**Selected crystals of space group Cmmm and their calculated maximum atomic spin moments**

Calculations with LDA in VASP 6.6.1 provided the maximum atomic spin moments of the 13 crystals of space group Cmmm collected in the following table. Structural relaxation preceded these calculations and was performed with PBEsol. The mean atomic mass follows from the formula of each compound and is included for reference, not as a calculated result.

| crystal | max. spin moment of an atom (μB) | mean atomic mass (u) |
|---|---|---|
| Mn3Co2NiPb6 | 2.22 | 132.0 |
| CoNiPt2 | 1.75 | 126.9 |
| Mn3Zn4Au | 2.73 | 77.9 |
| FeNi6Pt | 2.71 | 75.4 |
| Fe2CoRh | 2.81 | 68.4 |
| Mn3Zn4Ag | 2.73 | 66.8 |
| Mn3Co2NiGe6 | 1.45 | 64.8 |
| MnCu3 | 3.09 | 61.4 |
| Mn3Zn4Cu | 2.63 | 61.2 |
| MnFeNi6 | 3.01 | 57.9 |
| FeTeO4 | 3.63 | 41.2 |
| Cr2MoO9 | 0.00 | 28.7 |
| TiVO4 | 0.86 | 27.1 |

The maximum atomic spin moment does not follow the mean atomic mass in any recognizable way across the crystals listed. The largest maximum atomic spin moment in the table belongs to FeTeO4, with 3.63 μB. The smallest maximum atomic spin moment is that of Cr2MoO9, with 0.00 μB.